For 18 crystals that contain tungsten, Debye temperature and mean nearest-neighbour distance were calculated with MACE-MPA-0 in MACE. The table sums up what came out.

```
crystal             elastic Debye temperature (K)  mean nearest-neighbour distance (Å)
TiWSi4 (F222)                               626.7                                2.526
TaW3Si8 (Cmmm)                              596.3                                2.622
W3Si5Ge (Fmm2)                              590.3                                2.605
WTeO6 (P4/mmm)                              588.0                                1.919
TiWC2 (Pmm2)                                557.1                                2.178
W2MoO9 (Cmmm)                               554.7                                1.928
VWO5 (Pmn2_1)                               438.7                                1.837
ZrHfWN3 (P3m1)                              426.8                                2.217
Hf5WN6 (P4/mmm)                             423.5                                2.222
WSnO5 (Pmn2_1)                              422.8                                1.916
NbWMo2 (P4/mmm)                             414.8                                2.775
LuWO4 (Cmmm)                                414.1                                2.031
HfTi2WO8 (Cm)                               373.9                                1.918
Co3AgW2 (R-3m)                              371.3                                2.531
Ta4Co2WMo (P4/nmm)                          324.6                                2.724
ZrWBi2O8 (C2)                               320.3                                2.030
Zr2W3N5 (R-3m)                              308.9                                2.208
TaRuW (Amm2)                                291.9                                2.690
```

The mean nearest-neighbour distance is largest for NbWMo2, at 2.775 Å, and smallest for VWO5, at 1.837 Å. There is no obvious pattern connecting Debye temperature with mean nearest-neighbour distance in the table. Although Ta4Co2WMo and ZrWBi2O8 nearly match in Debye temperature, at 324.6 K and 320.3 K, they are well apart in mean nearest-neighbour distance, at 2.724 Å and 2.030 Å.